For 9 crystals that contain copper, the table gives the elastic constant C11 and mean nearest-neighbour distance as calculated with PET-OMat-S. The calculations were run in UPET 0.3.1. The mean atomic mass in the table is not a result of the calculations. It follows directly from the chemical formula.

```
crystal            mean atomic mass (u)  C11 (GPa)  mean nearest-neighbour distance (Å)
CaCu4Sb12 (Im-3)                    103         90                                2.750
CoCu2 (fluorite)                     62        117                                2.380
NiCu11 (P-6m2)                       63        225                                2.535
Ba2CuTeSe6 (I4/m)                    94         76                                2.729
LaCoCuSi2 (I-4m2)                    64        195                                2.536
In2Cu3Ag (P3m1)                      88         99                                2.652
CuSn4 (I4/mmm)                      108         75                                3.022
CoCu (NiAs type)                     61        288                                2.491
TaCuRhRu (P4mm)                     112        284                                2.642
```

As a general tendency, the elastic constant C11 and the mean nearest-neighbour distance move in opposite directions: crystals whose elastic constant C11 is higher usually have a smaller mean nearest-neighbour distance. One exception is TaCuRhRu compared with CoCu2: its elastic constant C11 is higher, 284 GPa against 117 GPa, but its mean nearest-neighbour distance of 2.642 Å is larger than the 2.380 Å of CoCu2. Of the crystals in the table, CoCu has the highest elastic constant C11, at 288 GPa, and CuSn4 has the lowest, at 75 GPa.